## Maximum gap near the Fermi level and maximum atomic spin moment of silicon vacancies

This table collects calculated values for 7 silicon vacancies. The properties shown are maximum gap near the Fermi level and maximum atomic spin moment, and every value comes from HSE06 calculations in VASP. Before these calculations, the crystal structures had been relaxed with PBEsol.

```
crystal	crystal structure	defect	max. gap near the Fermi level (eV)	max. spin moment of an atom (μB)
Si3N4	P6_3/m	Si vacancy, cell of 27 atoms	4.2	0.78
SiO2	P4_12_12	Si vacancy, cell of 23 atoms	3.7	0.84
ZrHfSi2O8	I-4m2	Si vacancy (site 2 of 2), cell of 35 atoms	3.2	0.75
Si5GeN8	I-4	Si vacancy (site 2 of 2), cell of 27 atoms	2.6	0.51
Si3Ge3N8	C2	Si vacancy (site 1 of 2), cell of 27 atoms	1.9	0.57
SnSiO4	Cmmm	Si vacancy, +2% biaxial strain in the (001) plane, cell of 23 atoms	1.8	0.68
TiSiO4	Cmmm	Si vacancy, cell of 23 atoms	1.6	0.96
```

The maximum atomic spin moment spans a range from 0.51 μB for the Si vacancy in Si5GeN8 up to 0.96 μB for the Si vacancy in TiSiO4. These are the smallest and largest values in the table. In this table, the maximum atomic spin moment and the maximum gap near the Fermi level do not seem to be related in any clear way. We can split the table into two groups. The 4 crystals that contain oxygen have an average maximum atomic spin moment of 0.81 μB, and the other crystals average 0.62 μB.